## Carbon vacancies: outward shift of the neighbours and defect formation energy

The table lists the outward shift of the neighbours and defect formation energy of 8 carbon vacancies. All values were calculated with SevenNet-l3i5+D3(BJ) in SevenNet 0.13.0.

| crystal | crystal structure | defect | mean outward shift of neighbours (Å) | defect formation energy (eV) |
|---|---|---|---|---|
| SrC2 | I4/mmm | C vacancy, cell of 23 atoms | -0.6 | 2.982 |
| HfSiC2 | Cmc2_1 | C vacancy (next to 3 Hf and 1 Si), +1.5% biaxial strain in the (10-10) plane, cell of 31 atoms | -0.1 | 0.308 |
| SiC | P6_3mc | C vacancy (site 1 of 2), −1.5% biaxial strain in the (0001) plane, cell of 31 atoms | -0.1 | 2.276 |
| Si3SnC4 | P3m1 | C vacancy (site 2 of 4), cell of 31 atoms | -0.1 | -0.788 |
| Si4SnC5 | Cm | C vacancy (site 3 of 5), cell of 29 atoms | 0.0 | 3.129 |
| Si5SnC6 | P31m | C vacancy (site 3 of 3), cell of 35 atoms | 0.0 | 1.641 |
| ZrSnC2 | P3m1 | C vacancy (site 4 of 8), cell of 47 atoms | 0.0 | 1.377 |
| Ti2Si3C5 | R3m | C vacancy (site 4 of 5), cell of 39 atoms | 0.1 | 0.720 |

Defect formation energy and outward shift of the neighbours vary without a clear pattern across the table. For defect formation energy, the C vacancy in Si4SnC5 stands at the top with 3.129 eV. The C vacancy in Si3SnC4 stands at the bottom with -0.788 eV. Only neutral defects are considered. The pure elements serve as the reservoirs for exchanged atoms.